## Worked example: net spin moments per atom of crystals that contain ruthenium

For 8 crystals that contain ruthenium, the net spin moments per atom are given in the following table. The values were obtained from calculations with PBE in VASP. The crystal structures used here had been relaxed beforehand with a different method, PBEsol. Unlike the other values, the mean atomic mass is not a calculated result. It is taken from the formula.

| crystal | structure | net moment per atom (μB) | mean atomic mass (u) |
|---|---|---|---|
| Fe6Ni3IrRu2 | Cmmm | 1.3 | 75.5 |
| CoNiRu | P2_1/m | 0.5 | 72.9 |
| BaRu3Pb2O9 | P4/mmm | 0.3 | 66.6 |
| Sr2RuSnO6 | P4/mcc | 0.2 | 49.1 |
| Ca2ZrRuO6 | I4/m | 0.2 | 36.8 |
| Sr2RuSnO6 | C2/m | 0.2 | 49.1 |
| CoCuRu | P3m1 | 0.0 | 74.5 |
| CoIrRu | P3m1 | 0.0 | 117.4 |

In this table, mean atomic mass and net spin moment per atom are not related in any clear way.